Calculated Fermi velocity and net spin moment per atom for 13 crystals of space group I4/mmm are tabulated here. Method: PBE, program: SIESTA 5.4.2. The mean atomic mass is not a calculated result. It follows from the formula.

```json
[
  {"crystal": "FeCo2", "mean Fermi velocity (×10⁵ m/s)": 3.91, "mean atomic mass (u)": 57.9, "net moment per atom (μB)": 1.95},
  {"crystal": "Fe2Ni", "mean Fermi velocity (×10⁵ m/s)": 3.67, "mean atomic mass (u)": 56.8, "net moment per atom (μB)": 1.92},
  {"crystal": "Co", "mean Fermi velocity (×10⁵ m/s)": 3.33, "mean atomic mass (u)": 58.9, "net moment per atom (μB)": 1.74},
  {"crystal": "MnNi2", "mean Fermi velocity (×10⁵ m/s)": 3.00, "mean atomic mass (u)": 57.4, "net moment per atom (μB)": 1.50},
  {"crystal": "Co3Cu", "mean Fermi velocity (×10⁵ m/s)": 2.51, "mean atomic mass (u)": 60.1, "net moment per atom (μB)": 1.29},
  {"crystal": "FePt2", "mean Fermi velocity (×10⁵ m/s)": 5.41, "mean atomic mass (u)": 148.7, "net moment per atom (μB)": 1.22},
  {"crystal": "FeNi3", "mean Fermi velocity (×10⁵ m/s)": 2.43, "mean atomic mass (u)": 58.0, "net moment per atom (μB)": 1.18},
  {"crystal": "Co2Cu", "mean Fermi velocity (×10⁵ m/s)": 3.34, "mean atomic mass (u)": 60.5, "net moment per atom (μB)": 1.07},
  {"crystal": "Co2NiCu", "mean Fermi velocity (×10⁵ m/s)": 2.65, "mean atomic mass (u)": 60.0, "net moment per atom (μB)": 1.00},
  {"crystal": "InCo2Ni", "mean Fermi velocity (×10⁵ m/s)": 2.14, "mean atomic mass (u)": 72.8, "net moment per atom (μB)": 0.83},
  {"crystal": "Ni", "mean Fermi velocity (×10⁵ m/s)": 3.05, "mean atomic mass (u)": 58.7, "net moment per atom (μB)": 0.62},
  {"crystal": "Ni2Pt", "mean Fermi velocity (×10⁵ m/s)": 2.81, "mean atomic mass (u)": 104.2, "net moment per atom (μB)": 0.57},
  {"crystal": "VPt3", "mean Fermi velocity (×10⁵ m/s)": 3.21, "mean atomic mass (u)": 159.0, "net moment per atom (μB)": 0.18}
]
```

FeCo2 has the largest net spin moment per atom (1.95 μB), VPt3 the smallest (0.18 μB). Where the mean atomic mass is higher, the net spin moment per atom is smaller in most cases. FePt2 and Ni run against this: FePt2 has the higher mean atomic mass (148.7 u against 58.7 u), yet its net spin moment per atom is larger, 1.22 μB against 0.62 μB. Of the entries, 3 contain platinum. Their net spin moment per atom averages 0.66 μB, that of the others 1.31 μB.